Listed below are 7 sheets that contain hafnium with their band gap and ionisation energy. The values were calculated in Quantum ESPRESSO 7.5 at the LDA level. The calculations used structures previously relaxed with PBE+D3(BJ).

| crystal | form | band gap (eV) | ionisation energy (eV) |
|---|---|---|---|
| HfS2 | 5 layers | 0.91 | 6.433 |
| HfNCl | single layer | 2.15 | 6.406 |
| HfPtS4 | 3 layers | 0.75 | 6.200 |
| HfSeS | 3 layers | 0.52 | 5.873 |
| Zr3HfSe8 | 3 layers | 0.18 | 5.704 |
| ZrHf2Se6 | 2 layers | 0.29 | 5.686 |
| Hf3TeSe5 | single layer | 0.27 | 5.427 |

The band gap ranged from 0.18 eV for Zr3HfSe8 to 2.15 eV for HfNCl. Where the ionisation energy was higher, the band gap was usually larger too.

One counterexample was HfS2, whose ionisation energy of 6.433 eV was higher than that of HfNCl, at 6.406 eV. Its band gap, 0.91 eV, was nevertheless smaller than the 2.15 eV found for HfNCl. A mean band gap of 0.32 eV was found for the 4 crystals that contain selenium, compared with 1.27 eV for the remaining ones. A pair with nearly equal ionisation energy was HfS2, at 6.433 eV, and HfNCl, at 6.406 eV. The band gap was 0.91 eV for the first and 2.15 eV for the second.